Minimum direct gap, mean nearest-neighbour distance and density for a set of crystals that contain hafnium

Collected here are the minimum direct gap, mean nearest-neighbour distance and density of 7 crystals that contain hafnium, as obtained from PBE calculations in Quantum ESPRESSO. As for the mean atomic mass, it follows from the formula rather than from the calculations.

| crystal | minimum direct gap (eV) | mean atomic mass (u) | mean nearest-neighbour distance (Å) | density (g/cm³) |
|---|---|---|---|---|
| CaHfO3 (cubic perovskite) | 4.05 | 53.31 | 2.221 | 6.415 |
| HfSnO4 (R-3m) | 2.76 | 60.20 | 2.197 | 8.927 |
| LiLaHfTiO6 (F-43m) | 2.45 | 46.82 | 2.132 | 6.086 |
| Mg2HfSn2O8 (C2/m) | 2.33 | 45.58 | 2.049 | 5.834 |
| HfTi3O8 (Cmmm) | 2.07 | 37.51 | 1.975 | 5.561 |
| HfGe3O8 (Immm) | 1.39 | 43.70 | 1.928 | 6.858 |
| HfC (P6_3mc) | 0.88 | 95.25 | 2.161 | 10.040 |

Of all the entries, CaHfO3 reaches the largest mean nearest-neighbour distance and HfGe3O8 the smallest mean nearest-neighbour distance, at 2.221 Å and 1.928 Å respectively. On the whole, a larger mean nearest-neighbour distance goes with a higher mean atomic mass in this table. For CaHfO3 and HfC the tendency does not hold. With 2.221 Å, the mean nearest-neighbour distance of CaHfO3 is larger than the 2.161 Å of HfC, yet its mean atomic mass, 53.31 u, is lower than 95.25 u.